This entry holds the density of states near the Fermi level and maximum atomic spin moment of 9 crystals that contain vanadium, as calculated with optB86b-vdW in VASP. These calculations start from structures relaxed earlier with PBE.

| crystal | structure | DOS within 0.2 eV of the Fermi level (states/eV per atom) | max. spin moment of an atom (μB) |
|---|---|---|---|
| V2Te3 | R-3 | 1.042 | 2.029 |
| VFeIrGe | F-43m | 0.808 | 1.650 |
| VFeNiGe | F-43m | 1.132 | 1.273 |
| HfV2O6 | P-3m1 | 0.578 | 1.121 |
| VFeCoGe | F-43m | 0.521 | 1.040 |
| Ca2ZrVS6 | P-3m1 | 0.389 | 0.521 |
| Sr2ZrVS6 | P-3m1 | 0.371 | 0.489 |
| ZrVPb2S6 | P-3m1 | 0.337 | 0.439 |
| Ba2ZrVS6 | P-3m1 | 0.360 | 0.426 |

The maximum atomic spin moment is largest for V2Te3, with 2.029 μB, and smallest for Ba2ZrVS6, with 0.426 μB. On the whole, the density of states near the Fermi level rises with the maximum atomic spin moment: where the maximum atomic spin moment is larger, the density of states near the Fermi level is mostly higher too. Compare V2Te3 and VFeNiGe: maximum atomic spin moment 2.029 μB and 1.273 μB, density of states near the Fermi level 1.042 states/eV per atom and 1.132 states/eV per atom. Here the crystal with the larger maximum atomic spin moment has the lower density of states near the Fermi level, against the trend. Averaged over the 4 crystals that contain sulfur, the maximum atomic spin moment is 0.469 μB. For the rest it is 1.423 μB. For Ca2ZrVS6 0.521 μB, Sr2ZrVS6 0.489 μB, Ba2ZrVS6 0.426 μB, only one element changes, moving down a group, and the maximum atomic spin moment falls throughout.

These results say nothing about whether every one of these crystals can actually be made, and some are known only from calculations.